## Computed minimum optical phonon frequency and minimum direct gap for crystals of space group R-3c that contain oxygen

This entry collects 7 crystals of space group R-3c that contain oxygen. For each one I list the minimum optical phonon frequency and minimum direct gap, calculated in VASP 6.6.1 at the PBEsol level.

| crystal | min. optical phonon at Γ (cm⁻¹) | minimum direct gap (eV) |
|---|---|---|
| LuAsO3 | -304.9 | 0.33 |
| ZnGeO3 | -124.4 | 1.29 |
| LuInO3 | -144.4 | 1.31 |
| ZnSiO3 | 83.5 | 2.65 |
| NaNO3 | 68.0 | 3.28 |
| LaScO3 | -65.0 | 4.02 |
| ZnCO3 | 150.5 | 4.54 |

As a rough rule, a higher minimum optical phonon frequency comes with a larger minimum direct gap in these crystals. I note ZnSiO3 as an exception. Against LaScO3, it has the higher minimum optical phonon frequency (83.5 cm⁻¹ against -65.0 cm⁻¹), while its minimum direct gap is smaller (2.65 eV against 4.02 eV). In ZnCO3 4.54 eV, ZnSiO3 2.65 eV, ZnGeO3 1.29 eV, where only one element changes down a group, the minimum direct gap decreases every time. Of all rows, ZnCO3 shows the largest minimum direct gap, at 4.54 eV. The smallest minimum direct gap belongs to LuAsO3, at 0.33 eV. Reading the phonon table, keep in mind that I give imaginary frequencies with a minus sign. Each of these means the structure is not stable in the form I computed.